Crystals of space group Pa-3 that contain antimony: density, lattice parameter a and formation energy from calculations

For 7 crystals of space group Pa-3 that contain antimony we calculated the density, lattice parameter a and formation energy with PET-OMat-S in UPET, and the table collects the results. The mean atomic mass is not a calculated result. It follows directly from the formula.

```
crystal  density (g/cm³)  mean atomic mass (u)  a (Å)  formation energy (eV/atom)
PtSb2               10.4                 146.2   6.55                     -0.4548
BaSb2                4.4                 127.0   8.29                     -0.2404
InSb                 6.0                 118.3   8.08                     -0.0380
PdSb2                8.2                 116.6   6.57                     -0.3264
CoSb2                8.2                 100.8   6.25                     -0.0268
GaSb                 5.8                  95.7   7.60                     -0.0488
AlSb                 4.5                  74.4   7.60                     -0.0359
```

The formation energy is highest for CoSb2 (-0.0268 eV/atom) and lowest for PtSb2 (-0.4548 eV/atom). Roughly speaking, the crystals with the higher formation energy are the ones with the lower mean atomic mass, though there are exceptions. One pair that breaks the pattern is BaSb2 and PdSb2. The formation energy of BaSb2 is -0.2404 eV/atom and that of PdSb2 is -0.3264 eV/atom, yet the mean atomic mass of BaSb2, 127.0 u, is higher than the 116.6 u of PdSb2. In the series AlSb -0.0359 eV/atom, GaSb -0.0488 eV/atom, InSb -0.0380 eV/atom we swap one element for the next one down its group, and the formation energy doesn't follow a steady rise or fall.